## Change in volume per atom, maximum gap near the Fermi level and maximum atomic spin moment of point defects in crystals that contain zinc

The change in volume per atom, maximum gap near the Fermi level and maximum atomic spin moment given below for 9 point defects in crystals that contain zinc come from calculations with r2SCAN in VASP 6.6.1.

| crystal | crystal structure | defect | change in volume (%) | max. gap near the Fermi level (eV) | max. spin moment of an atom (μB) |
|---|---|---|---|---|---|
| ZnSnO3 | R3c | V-doped, cell of 40 atoms | -1.5 | 1.7 | 1.0 |
| ZnSnP2 | I-42d | V-doped, cell of 32 atoms | -1.5 | 0.3 | 1.1 |
| ZnS | P6_3mc | Re-doped, cell of 36 atoms | 0.1 | 1.2 | 0.6 |
| ZnSe | wurtzite | Pt-doped, cell of 36 atoms | 0.2 | 0.7 | 0.9 |
| ZnIn4CdO8 | F-43m | 6.25% N | 0.3 | 0.7 | 0.5 |
| Mg4Zn3O7 | R3m | 14.3% N | 1.0 | 1.0 | 0.6 |
| MgZnO2 | Pmmn | 25% Na | 1.8 | 2.7 | 0.2 |
| Mg3ZnO4 | P3m1 | Au-doped, cell of 32 atoms | 2.0 | 1.4 | 0.4 |
| MgZn3O4 | P3m1 | 16.7% Ag | 3.5 | 0.5 | 0.5 |

For the 4 crystals that contain magnesium, the mean change in volume per atom comes to 2.1 %, and for the rest it comes to -0.5 %. There is a general tendency for the change in volume per atom to be smaller where the maximum atomic spin moment is larger. MgZn3O4 with 16.7% Ag and MgZnO2 with 25% Na go against this tendency: with a maximum atomic spin moment of 0.5 μB, MgZn3O4 with 16.7% Ag exceeds MgZnO2 with 25% Na (0.2 μB) in this respect, yet its change in volume per atom, 3.5 %, is larger than that of MgZnO2 with 25% Na, 1.8 %.